Table of basal-plane thermal expansion coefficient at 300 K, lattice parameter c and mean nearest-neighbour distance for crystals with the wurtzite structure

Calculations with PET-OMAD-S in UPET 0.3.1 yield the basal-plane thermal expansion coefficient at 300 K, lattice parameter c and mean nearest-neighbour distance for 11 crystals with the wurtzite structure. These values make up the table.

| crystal | basal-plane thermal expansion coefficient at 300 K (×10⁻⁶/K) | c (Å) | mean nearest-neighbour distance (Å) |
|---|---|---|---|
| MgTe | 0.9 | 7.410 | 2.785 |
| BAs | 1.1 | 5.581 | 2.065 |
| AlSb | 1.4 | 7.139 | 2.662 |
| SnC | 3.0 | 5.818 | 2.177 |
| GaN | 3.8 | 5.187 | 1.946 |
| AlN | 4.2 | 4.985 | 1.892 |
| BeS | 4.8 | 5.631 | 2.095 |
| BeTe | 6.7 | 6.531 | 2.429 |
| ZnS | 8.6 | 6.209 | 2.319 |
| CuBr | 29.8 | 6.498 | 2.411 |
| LiI | 41.7 | 7.253 | 2.741 |

Sorted by lattice parameter c, the crystals stand in exactly the same order as sorted by mean nearest-neighbour distance. Of all crystals in the table, MgTe has the largest mean nearest-neighbour distance, at 2.785 Å. The smallest mean nearest-neighbour distance belongs to AlN, at 1.892 Å.